# Crystals that contain zirconium: band gap, formation energy and effective hole mass

Here we collect 7 crystals that contain zirconium and list their band gap, formation energy and effective hole mass. All values were calculated with PBEsol, using VASP 6.6.1.

| crystal | structure | band gap (eV) | formation energy (eV/atom) | hole mass (mₑ) |
|---|---|---|---|---|
| ZrHf2Pb3O9 | Amm2 | 2.585 | -2.6280 | 0.562 |
| Zr3SnO4F6 | Fm-3m | 2.097 | -3.3858 | 0.817 |
| ZrGe2SnO6 | Amm2 | 1.523 | -1.8093 | 1.179 |
| Ba3Zr2Nb2O12 | R-3m | 2.134 | -3.1678 | 1.333 |
| ZrGe2SnO8 | P2/m | 1.251 | -2.1492 | 1.490 |
| CeZr3O8 | Pm-3m | 2.135 | -3.4981 | 1.519 |
| Mg2ZrO4 | I-42d | 3.619 | -2.9320 | 1.631 |

Sorting the table by formation energy does not put the effective hole mass in any recognisable order. The largest effective hole mass in the table belongs to Mg2ZrO4, at 1.631 mₑ, and the smallest to ZrHf2Pb3O9, at 0.562 mₑ. As a rule, band gaps from PBEsol are smaller than those found by measurement.